For 10 crystals that contain carbon we calculated the minimum direct gaps with r2SCAN in GPAW, and the table collects those values. We took the structures as relaxed with PBEsol and then ran the calculations on them. Keep in mind that the mean atomic mass comes from the formula, not from the calculations.

| crystal | structure | mean atomic mass (u) | minimum direct gap (eV) |
|---|---|---|---|
| HfC | zinc blende | 95.25 | 0.541 |
| SnC | wurtzite | 65.36 | 1.257 |
| ScAlTeC | R3m | 52.89 | 1.096 |
| Ga2CS | R3m | 45.88 | 1.797 |
| SiC | zinc blende | 20.05 | 5.079 |
| CaMgC2O6 | R-3 | 18.44 | 6.166 |
| CO2 | C2/c | 14.67 | 7.913 |
| CO2 | rutile | 14.67 | 1.519 |
| CO2 | P3_121 | 14.67 | 7.192 |
| LiC | Immm | 9.48 | 3.844 |

A crystal with a higher mean atomic mass here usually has a smaller minimum direct gap, though it isn't a strict rule. If you compare SiC with CO2 (rutile), it goes against the trend. SiC has the higher mean atomic mass (20.05 u against 14.67 u), and still its minimum direct gap (5.079 eV) is larger than that of CO2 (rutile) (1.519 eV). The 4 crystals that contain oxygen have a mean minimum direct gap of 5.697 eV, and the rest have one of 2.269 eV.